For 8 crystals of three elements, band gaps were computed at the HSEsol level using VASP and are summarized in the table. The calculations used structures relaxed at the PBEsol level. Mean atomic mass is determined by the formula and was not computed.

| crystal | mean atomic mass (u) | band gap (eV) |
|---|---|---|
| ScAlO3 (R3c) | 23.99 | 6.64 |
| AlGaO3 (R-3) | 28.94 | 5.90 |
| SrTiO3 (Amm2) | 36.70 | 3.27 |
| LaScO3 (P-6m2) | 46.37 | 2.84 |
| Y2PS (P4/mmm) | 60.21 | 0.00 |
| Cr2CdSe4 (spinel) | 76.04 | 1.26 |
| InAlSb2 (P-4m2) | 96.33 | 1.25 |
| CsLaTe2 (R-3m) | 131.75 | 2.13 |

- In most cases the band gap is smaller where the mean atomic mass is higher.
- CsLaTe2 deviates from this trend: its mean atomic mass (131.75 u) exceeds that of Y2PS (60.21 u), yet its band gap (2.13 eV) is larger than that of Y2PS (0.00 eV).
- Mean band gap: 4.66 eV for the 4 crystals that contain oxygen, 1.16 eV for the rest.
- The largest band gap is found for ScAlO3, the smallest band gap for Y2PS.